**Table of minimum direct gaps for crystals of space group P-3m1 that contain oxygen**

This table gathers calculated minimum direct gaps for 6 crystals of space group P-3m1 that contain oxygen. The calculations were done in GPAW with PBE+U. All structures used here had first been relaxed with PBEsol. Unlike the other columns, the mean atomic mass is not calculated here but taken from the formula.

```
crystal,mean atomic mass (u),minimum direct gap (eV)
Ga3InCu4O8,44,1.810
ScInCu2O4,44,1.858
ScGa3Cu4O8,40,2.179
AlGa3Cu4O8,39,2.608
ScAlCu2O4,33,2.734
AlGaCu2O4,36,2.900
```

The mean atomic mass and the minimum direct gap mostly move in opposite directions here. Not every pair fits. AlGaCu2O4 has a mean atomic mass of 36 u and ScAlCu2O4 one of 33 u, so the mean atomic mass of AlGaCu2O4 is higher, but the minimum direct gap of AlGaCu2O4 is larger: 2.900 eV, compared with 2.734 eV for ScAlCu2O4. Taking only the 3 crystals that contain aluminium, we get a mean minimum direct gap of 2.747 eV. The other crystals give 1.949 eV.